## Table of shear modulus and Debye temperature for crystals of two elements

This table collects the calculated shear modulus and Debye temperature of 11 crystals of two elements. All values come from PET-OMAD-S calculations carried out in UPET 0.3.1.

| crystal | shear modulus (GPa) | elastic Debye temperature (K) |
|---|---|---|
| CaI2 (Pnnm) | 7.2 | 129.45 |
| KPb3 (R-3m) | 8.9 | 106.65 |
| LiAg (I4_1/amd) | 22.1 | 252.99 |
| BaAl4 (Fmmm) | 26.2 | 316.88 |
| Ga2S3 (R-3c) | 28.8 | 329.03 |
| Ge9Sn (Cm) | 34.4 | 290.90 |
| Pt3Sn (Cu3Au type) | 61.1 | 243.51 |
| GaRe3 (Pm-3n) | 78.3 | 287.03 |
| W5Mo4 (P-3m1) | 108.3 | 353.92 |
| Hf6C5 (C2/m) | 142.0 | 462.74 |
| IrRu (P-3m1) | 190.9 | 453.46 |

On the whole, a higher shear modulus goes with a higher Debye temperature. One departure from the tendency involves Pt3Sn and BaAl4. Although Pt3Sn has the higher shear modulus of the two, at 61.1 GPa against 26.2 GPa, its Debye temperature of 243.51 K is lower than the 316.88 K of BaAl4. The comparison of GaRe3 with Ga2S3 gives a further exception. The shear modulus is 78.3 GPa for GaRe3 and 28.8 GPa for Ga2S3, so GaRe3 has the higher shear modulus, yet its Debye temperature of 287.03 K is lower than the value of 329.03 K for Ga2S3. At 190.9 GPa, the shear modulus of IrRu is the highest in the table. The shear modulus of CaI2, at 7.2 GPa, is the lowest.